### Longitudinal speed of sound, formation energy and Young's modulus of crystals that contain germanium

We calculated longitudinal speed of sound, formation energy and Young's modulus for 13 crystals that contain germanium. The method was PET-OMat-S+D3(BJ), and the program was UPET.

```
crystal,structure,longitudinal speed of sound (km/s),formation energy (eV/atom),Young's modulus (GPa)
Hf2GeN4,Imma,5.8,-1.09,245.49
Si5GeN8,I-4,10.6,-1.03,366.84
ZrPtGe,half-Heusler,4.9,-1.00,164.84
Si3Ge3N8,R3,9.1,-0.67,307.47
TiPdGe,half-Heusler,5.6,-0.61,148.04
MgGeN2,R-3m,8.4,-0.56,360.76
SiGe5N8,I-4,8.0,-0.34,273.53
Na3LiGe4,Pnma,3.4,-0.22,27.67
MgGeAs2,Pna2_1,4.6,-0.21,64.79
MgCdGe2P4,I-4,5.5,-0.19,88.31
Ge3N4,I-43d,7.4,-0.17,247.20
MgGeSbAs,I2_12_12_1,4.1,-0.08,51.21
Ge2SnN4,P2_1/m,6.6,-0.05,161.88
```

Of all entries, Si5GeN8 has the highest Young's modulus (366.84 GPa). Na3LiGe4 has the lowest (27.67 GPa). As a tendency, a higher longitudinal speed of sound goes with a higher Young's modulus. TiPdGe and ZrPtGe go against the tendency. The longitudinal speed of sound is higher for TiPdGe, at 5.6 km/s against 4.9 km/s. Its Young's modulus is still lower, at 148.04 GPa against 164.84 GPa. For the 7 crystals that contain nitrogen, the mean Young's modulus is 280.45 GPa. For the rest it is 90.81 GPa.